## Films that contain titanium: work function and density of states near the Fermi level

Calculated values, PBE in Quantum ESPRESSO: work function and density of states near the Fermi level for 9 films that contain titanium, one row per crystal. Geometries: relaxed earlier with LDA, then kept fixed for these calculations.

<table>
<tr><th>crystal</th><th>crystal structure</th><th>film</th><th>work function (eV)</th><th>DOS within 0.2 eV of the Fermi level (states/eV per atom)</th></tr>
<tr><td>Ti3Pb(0001)</td><td>P6_3/mmc</td><td>4.7 Å</td><td>4.164</td><td>1.927</td></tr>
<tr><td>TiMoN2(10-10)</td><td>P-3m1</td><td>9.8 Å</td><td>4.151</td><td>0.440</td></tr>
<tr><td>Ti2Ag(001)</td><td>–</td><td>12 Å, Ti at the surface</td><td>4.029</td><td>1.560</td></tr>
<tr><td>TiO(10-10)</td><td>P-62m</td><td>7.1 Å</td><td>3.564</td><td>0.706</td></tr>
<tr><td>Ti3MoN2(100)</td><td>Imm2</td><td>6.2 Å</td><td>3.669</td><td>0.742</td></tr>
<tr><td>HfTiAg(001)</td><td>–</td><td>12 Å, Hf at the surface</td><td>4.193</td><td>1.057</td></tr>
<tr><td>ZrTiSi3Ge(100)</td><td>C2</td><td>8.6 Å</td><td>4.032</td><td>0.447</td></tr>
<tr><td>TiMo(110)</td><td>C2/m</td><td>9.8 Å</td><td>3.747</td><td>1.196</td></tr>
<tr><td>HfTiSi2(010)</td><td>P2_1/m</td><td>7.3 Å</td><td>3.768</td><td>0.561</td></tr>
</table>

I find no clear relation between the work function and the density of states near the Fermi level in this table. The density of states near the Fermi level runs from 0.440 states/eV per atom for TiMoN2(10-10) up to 1.927 states/eV per atom for Ti3Pb(0001).